# Distance to the site's neighbours and change in volume per atom in point defects in crystals that contain zinc

Here we collect the distance to the site's neighbours and change in volume per atom of 14 point defects in crystals that contain zinc. The values come from calculations with PBEsol, run in VASP 6.6.1.

```
crystal	crystal structure	defect	mean distance to neighbours (Å)	change in volume (%)
ZnGeN2	R3m	Ga-doped, cell of 28 atoms	1.936	0.93
MgZnAl4O8	F-43m	3.12% N	1.948	0.51
Zn4TeSe3	P3m1	8.33% Cl	2.600	1.30
CdZnS2	P3m1	25% Au	2.414	-1.75
Zn4TeSeS2	Pmm2	12.5% Cl, −3% biaxial strain in the (010) plane	2.562	2.03
ZnCdSn2O6	R3	Al-doped, cell of 40 atoms	1.948	-1.97
ZnO	I4/mmm	12.5% Fe, −0.8% biaxial strain in the (001) plane	2.133	0.52
MgZn2O3	P3m1	Ga-doped, cell of 24 atoms	1.900	1.00
ZnBe3O4	I-42m	Al-doped, +0.5% biaxial strain in the (001) plane, cell of 40 atoms	1.778	2.78
ZnS	R3m	5.56% Cu	2.267	-0.77
Zn3SeS2	P3m1	Cl-doped, cell of 24 atoms	2.543	2.92
ZnCd2Se2S	Cm	16.7% Cu	2.388	-0.74
MgZnO2	I-42d	12.5% Li, +0.75% biaxial strain in the (001) plane	1.995	-0.50
Zn3CdHgS5	R3m	16.7% Ga	2.387	2.06
```

Cl-doped Zn3SeS2 has the largest change in volume per atom in the table, 2.92 %. Al-doped ZnCdSn2O6 has the smallest, −1.97 %. In this set, the distance to the site's neighbours does not follow the change in volume per atom in any clear way. Crystals that contain cadmium number 4. On average their change in volume per atom is −0.60 %, against 1.07 % for the others.